**Films that contain germanium: surface energy relative to the bulk and H2 and electron affinity**

Listed below are surface energy relative to the bulk and H2 and electron affinity of 6 films that contain germanium. All values were calculated with LDA using GPAW 26.7.0.

| crystal | crystal structure | film | surface energy against bulk and H2 (J/m²) | electron affinity (eV) |
|---|---|---|---|---|
| SiGe4(100) | C2/m | 5.7 Å, H-capped | 0.323 | 3.50 |
| GeSn(10-10) | wurtzite | 7.4 Å, H-capped | 0.339 | 3.85 |
| SiGeSn2(11-20) | R3m | 4.2 Å, H-capped | 0.168 | 3.47 |
| SiGe2(100) | Pmn2_1 | 7.8 Å, H-capped | 0.228 | 3.53 |
| Si3Ge(11-20) | P3m1 | 7.7 Å, H-capped | 0.163 | 3.40 |
| SiGe2Sn(11-20) | P3m1 | 8.2 Å, H-capped | 0.247 | 3.66 |

Where the surface energy relative to the bulk and H2 is higher, the electron affinity is mostly larger too. SiGe4(100) and SiGe2(100) go against this tendency. The surface energy relative to the bulk and H2 of SiGe4(100) is 0.323 J/m² and that of SiGe2(100) is 0.228 J/m², but the electron affinity of SiGe4(100), 3.50 eV, is smaller than that of SiGe2(100), 3.53 eV. Split by whether they contain tin, the crystals give mean electron affinities of 3.66 eV for the 3 that do and 3.48 eV for the others.